We look at 17 films with (10-10) faces in this table. The density of states near the Fermi level and work function were calculated with PBE, using Quantum ESPRESSO 7.5. The structures used here come from an earlier relaxation with PBEsol.

```
crystal	crystal structure	film	DOS within 0.2 eV of the Fermi level (states/eV per atom)	work function (eV)
HfN(10-10)	NiAs type	10.8 Å	0.370	3.834
IrSn(10-10)	NiAs type	6.9 Å	0.475	4.374
Ta2WAsN2(10-10)	–	9 Å, As at the surface	0.417	4.621
PdTe2(10-10)	CdI2 type	17.5 Å	0.441	4.715
Ta6Ga2InC3(10-10)	–	8 Å, In at the surface	0.556	4.165
Al5Ru3Ge(10-10)	–	15 Å, Ge at the surface	0.599	4.508
NiTe2(10-10)	–	10 Å, Te at the surface	0.544	4.685
Tc(10-10)	hcp	11.8 Å	0.970	4.534
Ti2Ga(10-10)	–	8 Å, Ga at the surface	1.591	3.869
Ta2WN3(10-10)	–	9 Å, N at the surface	0.448	4.590
Ta2WPN2(10-10)	–	9 Å, P at the surface	0.553	4.806
ZnNiTe2(10-10)	P-3m1	3.7 Å	0.468	4.465
ZrN(10-10)	NiAs type	8.2 Å	0.380	3.896
Al3NiCu2(10-10)	–	7 Å, Al at the surface	0.401	4.338
SiC(10-10)	NiAs type	9.9 Å	0.435	5.962
Ti(10-10)	–	10 Å, Ti at the surface	1.614	3.864
LiTiS2(10-10)	P-3m1	8.8 Å	0.434	4.720
```

The work function and the density of states near the Fermi level do not follow each other in any clear way in this set. Of all crystals here, SiC(10-10) has the largest work function: 5.962 eV. HfN(10-10) has the smallest work function: 3.834 eV.